Computed formation energy and mean nearest-neighbour distance of selected crystals that contain arsenic

Listed here are 13 crystals that contain arsenic with their formation energy and mean nearest-neighbour distance. The values were calculated with PET-MAD-S 1.6, using UPET. Mean atomic masses are derived from the formulae, not from the calculations.

```
crystal	structure	formation energy (eV/atom)	mean atomic mass (u)	mean nearest-neighbour distance (Å)
Na4Hg2SbAs	Amm2	-0.3202	86.23	3.013
Cd2AsI	R3m	-0.4017	106.66	2.671
AlGa3In2As6	Cm	-0.4208	76.28	2.485
Al2In4SbAs5	Cm	-0.3807	84.13	2.561
InAs	Immm	-0.1428	94.87	2.843
TaNbW2As8	Cm	-0.3343	103.41	2.581
Ga3AsP2	Cc	-0.4905	57.67	2.374
AlIn3SbAs3	Pmm2	-0.3638	89.75	2.577
Al2GaInSbAs3	P2_1	-0.4158	73.13	2.510
Mg2MoAs2F	P-6m2	-1.0163	52.23	2.235
Al4Ga2As5N	P3m1	-0.4379	53.00	2.313
GaIn3AsP3	Pmm2	-0.3879	72.75	2.481
NaBeAs	half-Heusler	-0.2185	35.64	2.520
```

There is a general tendency for the formation energy to be higher in crystals with a larger mean nearest-neighbour distance. Compared with NaBeAs, Cd2AsI has the larger mean nearest-neighbour distance (2.671 Å against 2.520 Å) and yet the lower formation energy (-0.4017 eV/atom against -0.2185 eV/atom). A further exception is found in Al2GaInSbAs3 and GaIn3AsP3. Although the mean nearest-neighbour distance of Al2GaInSbAs3 is larger, at 2.510 Å compared with 2.481 Å, its formation energy (-0.4158 eV/atom) is lower than that of GaIn3AsP3 (-0.3879 eV/atom). No crystal in the table exceeds the mean nearest-neighbour distance of Na4Hg2SbAs, which is 3.013 Å, and none falls below that of Mg2MoAs2F, which is 2.235 Å.